Density, mean nearest-neighbour distance and formation energy, computed for crystals of four elements

For 9 crystals of four elements, this entry gives density, mean nearest-neighbour distance and formation energy as obtained from PBE calculations in VASP 6.6.1. The column of mean atomic masses is taken from the formulas and not from the calculations.

\begin{tabular}{lrrrr}
\hline
crystal & mean atomic mass (u) & density (g/cm³) & mean nearest-neighbour distance (Å) & formation energy (eV/atom) \\
\hline
Na2LiAs3S6 (P2/m) & 39 & 3.50 & 2.5276 & -0.385 \\
LuScAl2O6 (R3) & 37 & 5.76 & 1.9517 & -3.245 \\
TiNbIr2O8 (Cmmm) & 54 & 8.06 & 2.0036 & -1.809 \\
MgCdW2O6 (R3) & 60 & 8.43 & 2.0532 & -1.717 \\
Hf2MoCN2 (P-3m1) & 82 & 11.94 & 2.2437 & -0.993 \\
K2SnH6O6 (R-3) & 20 & 3.01 & 1.3056 & -1.352 \\
MgHfIn2O6 (P-6m2) & 53 & 6.69 & 2.0529 & -2.176 \\
RbCdHg3As3 (Pmm2) & 128 & 7.73 & 2.8931 & -0.041 \\
Ta2PBrN2 (Pc) & 83 & 6.82 & 2.2248 & -0.642 \\
\hline
\end{tabular}

Crystals with a higher mean atomic mass tend to have a higher density as well. Compared with MgCdW2O6, RbCdHg3As3 has a higher mean atomic mass, 128 u against 60 u. Even so, its density of 7.73 g/cm³ is lower than that of MgCdW2O6, 8.43 g/cm³.

With more room per atom (27.5 Å³ compared with 11.8 Å³ for MgCdW2O6), RbCdHg3As3 is less dense even though its atoms are heavier. Density is the mean atomic mass divided by the volume per atom, and here the volume wins. Also at odds with the tendency is Ta2PBrN2 relative to TiNbIr2O8. Its mean atomic mass (83 u) is higher than that of TiNbIr2O8 (54 u), and still its density (6.82 g/cm³) is lower than the value for TiNbIr2O8 (8.06 g/cm³). Volumes per atom of 20.3 Å³ for Ta2PBrN2 and 11.2 Å³ for TiNbIr2O8 explain the order. The atoms of Ta2PBrN2 are heavier, yet they take up more room by a greater factor, so Ta2PBrN2 is the less dense crystal. Of the crystals listed, Hf2MoCN2 has the highest density, 11.94 g/cm³, and K2SnH6O6 the lowest, 3.01 g/cm³. Such calculations leave open whether every crystal here can be made. Several are known only on paper.